### Films that contain indium: work function, density of states near the Fermi level and mean nearest-neighbour distance

We calculated work function, density of states near the Fermi level and mean nearest-neighbour distance for 8 films that contain indium with PBE, using GPAW. The table gives the results.

| crystal | crystal structure | film | work function (eV) | DOS within 0.2 eV of the Fermi level (states/eV per atom) | mean nearest-neighbour distance (Å) |
|---|---|---|---|---|---|
| YInAg(110) | I4mm | 4.9 Å | 3.587 | 0.699 | 2.99 |
| LuInAu2(110) | Heusler | 4.9 Å | 4.132 | 0.550 | 2.93 |
| InTl(11-20) | R-3m | 7.0 Å | 3.738 | 0.510 | 3.24 |
| InHg(11-20) | R-3m | 9.3 Å | 3.888 | 0.433 | 3.08 |
| InAu3(100) | Pmmn | 7.2 Å | 4.758 | 0.428 | 2.97 |
| Li5Al9In6(100) | – | 10 Å, In at the surface | 4.054 | 0.365 | 2.82 |
| InAu(110) | P4/mmm | 13.4 Å | 4.300 | 0.353 | 2.98 |
| InBP2(11-20) | P3m1 | 5.5 Å | 4.934 | 0.315 | 2.10 |

Of the crystals listed, YInAg(110) has the highest density of states near the Fermi level (0.699 states/eV per atom) and InBP2(11-20) the lowest density of states near the Fermi level (0.315 states/eV per atom). A higher density of states near the Fermi level generally goes with a smaller work function in this set. Against this tendency, LuInAu2(110) has a higher density of states near the Fermi level than InHg(11-20) (0.550 states/eV per atom against 0.433 states/eV per atom) and still a larger work function (4.132 eV against 3.888 eV).